Values of change in volume per atom, distance to the site's neighbours and maximum gap near the Fermi level for 13 phosphorus-doped crystals that contain carbon are given below. They were computed with VASP using r2SCAN.

| crystal | crystal structure | defect | change in volume (%) | mean distance to neighbours (Å) | max. gap near the Fermi level (eV) |
|---|---|---|---|---|---|
| Si2PbC3 | P3m1 | P-doped, cell of 36 atoms | -0.44 | 1.881 | 0.26 |
| Si4SnC5 | R3m | P-doped, cell of 40 atoms | 2.90 | 2.192 | 0.27 |
| HfSiC2 | P3m1 | P-doped, cell of 32 atoms | 3.27 | 2.156 | 0.50 |
| Si2GeC | I-42d | P-doped, cell of 32 atoms | -1.19 | 2.325 | 0.55 |
| ScAlCO | R-3m | P-doped, cell of 32 atoms | 3.00 | 2.256 | 0.56 |
| Al2CO | P-6m2 | P-doped, cell of 32 atoms | 9.73 | 2.325 | 0.74 |
| Si7SnC8 | Cm | P-doped, cell of 32 atoms | 3.69 | 2.194 | 1.01 |
| TiSiC2 | R3m | P-doped, cell of 28 atoms | 3.58 | 2.290 | 1.20 |
| SiSn5C6 | P31m | P-doped, cell of 36 atoms | 3.38 | 2.443 | 1.44 |
| GeC | zinc blende | P-doped, cell of 32 atoms | -1.51 | 1.832 | 1.85 |
| SiGe5C6 | P31m | P-doped, cell of 36 atoms | 3.45 | 2.229 | 2.36 |
| LiC | Immm | P-doped, cell of 32 atoms | 3.50 | 1.623 | 2.57 |
| C | diamond | P-doped, cell of 32 atoms | 4.69 | 1.713 | 3.86 |

In this table, distance to the site's neighbours does not follow maximum gap near the Fermi level in any clear way. Distance to the site's neighbours ranges from 1.623 Å for P-doped LiC to 2.443 Å for P-doped SiSn5C6.